## Point defects in crystals that contain indium, computed outward shift of the neighbours, gap between filled and empty levels, defect formation energy and maximum shift of a host atom

Calculations with r2SCAN in VASP 6.6.1 were carried out for 7 point defects in crystals that contain indium. The table gives the resulting outward shift of the neighbours, gap between filled and empty levels, defect formation energy and maximum shift of a host atom.

```
crystal       crystal structure                                                       defect  mean outward shift of neighbours (Å)  gap between filled and empty levels (eV)  defect formation energy (eV)  max. shift of a host atom (Å)
Sc3GaIn4N8                 P3m1                    N vacancy (site 7 of 8), cell of 47 atoms                                   0.1                                      0.00                          4.75                            0.2
AlInSbP                     R3m                                  P vacancy, cell of 27 atoms                                  -0.3                                      0.00                          3.23                            0.6
In2CdO4                  spinel                                 Cd vacancy, cell of 27 atoms                                   0.1                                      0.33                          6.16                            0.1
AlGaInSb3                  P3m1                          Al-on-Ga antisite, cell of 24 atoms                                   0.0                                      0.37                         -0.08                            0.0
InTlTe2                  I4/mcm                          In-on-Tl antisite, cell of 32 atoms                                   0.0                                      0.80                          0.43                            0.0
Al3In2Sb3As2                 Cm  Al-on-In antisite (next to 1 As and 3 Sb), cell of 30 atoms                                  -0.1                                      0.95                         -0.19                            0.1
ScInN2                     Pmm2            Sc-on-In antisite (site 1 of 3), cell of 24 atoms                                   0.0                                      1.70                         -4.67                            0.1
```

There is a general tendency for the gap between filled and empty levels to be smaller in crystals whose defect formation energy is higher. The tendency does not hold for the Cd vacancy in In2CdO4 and the P vacancy in AlInSbP. Although the defect formation energy of the Cd vacancy in In2CdO4 is higher (6.16 eV, compared with 3.23 eV), its gap between filled and empty levels of 0.33 eV is larger than the 0.00 eV of the P vacancy in AlInSbP.